Computed effective electron mass, mean nearest-neighbour distance and band gap for crystals of space group Pm

Calculations with rev-vdW-DF2 in VASP 6.6.1 gave the effective electron mass, mean nearest-neighbour distance and band gap listed here for 11 crystals of space group Pm.

| crystal | electron mass (mₑ) | mean nearest-neighbour distance (Å) | band gap (eV) |
|---|---|---|---|
| AlB3N4 | 0.7 | 1.54 | 2.74 |
| WMoTe3S | 0.6 | 2.57 | 0.51 |
| Ge2Sn2AsS2Cl | 0.6 | 2.50 | 0.33 |
| W4Te7S | 0.5 | 2.66 | 0.64 |
| Ga4In4Se7S | 0.1 | 2.53 | 0.37 |
| Ge2Sn2TeS3 | 0.4 | 2.59 | 0.38 |
| ZrHfSn2S8 | 0.7 | 2.55 | 0.84 |
| WSiP2O8 | 2.4 | 1.66 | 1.01 |
| Ge4SeS3 | 0.3 | 2.47 | 0.95 |
| MgGeO2 | 0.4 | 1.91 | 2.03 |
| Ge3SnO4 | 0.6 | 1.96 | 1.01 |

- On the whole, the band gap fell as the mean nearest-neighbour distance rose, though not in every case.
- A counterexample was W4Te7S compared with Ge2Sn2AsS2Cl. Its mean nearest-neighbour distance of 2.66 Å exceeded the 2.50 Å of Ge2Sn2AsS2Cl, but its band gap of 0.64 eV was larger than the 0.33 eV of Ge2Sn2AsS2Cl.
- The tendency also failed for WMoTe3S and Ga4In4Se7S. Here WMoTe3S was the crystal with the larger mean nearest-neighbour distance, 2.57 Å compared with 2.53 Å, and still its band gap was larger than that of Ga4In4Se7S: 0.51 eV against 0.37 eV.